### Table of mean nearest-neighbour distance, Young's modulus and entropy at 298 K for crystals that contain lithium

Calculations with PBEsol in VASP yield the mean nearest-neighbour distance, Young's modulus and entropy at 298 K for 13 crystals that contain lithium. These values make up the table.

```
crystal              mean nearest-neighbour distance (Å)  Young's modulus (GPa)  entropy at 298 K (J/(K·mol of atoms))
SrLi (CsCl type)                                    3.63                     19                                  41.36
Li2CuSb (P6_3/mmc)                                  2.63                     77                                  31.41
K2Li2TeS (Imma)                                     2.82                     34                                  34.71
Na7LiSe4 (P-43m)                                    2.87                     37                                  36.11
LiNi2Sn (Heusler)                                   2.56                     84                                  30.29
K4Li4Te3S (I4mm)                                    2.88                     32                                  36.49
Li4Zn4PN3 (P-43m)                                   2.18                    148                                  21.33
NaLi2Rh3O6 (C2/m)                                   2.08                    154                                  17.76
Li4ZnCd3As4 (P-43m)                                 2.63                     86                                  33.36
BaLiSb (P6_3/mmc)                                   3.08                     60                                  40.17
Li3In2 (R-3m)                                       2.82                     59                                  32.01
Na7LiS4 (P-43m)                                     2.75                     43                                  30.93
LiGaTe2 (I-42d)                                     2.65                     33                                  38.51
```

The Young's modulus is highest for NaLi2Rh3O6 (154 GPa). It is lowest for SrLi (19 GPa). The mean nearest-neighbour distance and the Young's modulus broadly run in opposite directions. BaLiSb and LiGaTe2 form an exception. The mean nearest-neighbour distance of BaLiSb (3.08 Å) is larger than that of LiGaTe2 (2.65 Å). Even so, the Young's modulus of BaLiSb (60 GPa) is higher than that of LiGaTe2 (33 GPa). Calculations of this kind do not show whether all of these crystals can be made. Some of them exist only on paper.